We calculated the ionisation energy, electron affinity and band gap of 10 sheets that contain molybdenum with PBE. The calculations were run in CP2K. The results are in the table. Before these calculations, the structures had been relaxed with a different method, PBE+D3(BJ).

| crystal | form | ionisation energy (eV) | electron affinity (eV) | band gap (eV) |
|---|---|---|---|---|
| MoSe2 | 2 layers | 5.08 | 4.0 | 1.1 |
| WMoSe4 | 5 layers | 4.90 | 4.0 | 0.9 |
| WMo2S6 | single layer | 5.85 | 4.1 | 1.7 |
| WMoO4 | single layer | 6.57 | 5.4 | 1.2 |
| W2MoS6 | single layer | 5.78 | 3.9 | 1.8 |
| WMoTeSe3 | 2 layers | 4.46 | 3.6 | 0.9 |
| MoS2 | 5 layers | 5.26 | 4.4 | 0.9 |
| WMoS4 | 3 layers | 5.24 | 4.2 | 1.0 |
| NbMoS4 | single layer | 6.02 | 5.9 | 0.0 |
| CdMoTeO6 | 2 layers | 8.31 | 5.2 | 3.1 |

- Crystals with a higher ionisation energy mostly have a larger electron affinity as well. This is a trend, not a strict rule.
- An exception is WMo2S6. Its ionisation energy is higher than that of MoS2, at 5.85 eV against 5.26 eV. Its electron affinity is smaller, though, at 4.1 eV against 4.4 eV.
- Taking only the 3 crystals that contain selenium, the mean electron affinity is 3.9 eV. Taking all the others, it is 4.7 eV.
- In the table, the electron affinity ranges from 3.6 eV for WMoTeSe3 to 5.9 eV for NbMoS4. So NbMoS4 has the largest electron affinity and WMoTeSe3 the smallest electron affinity.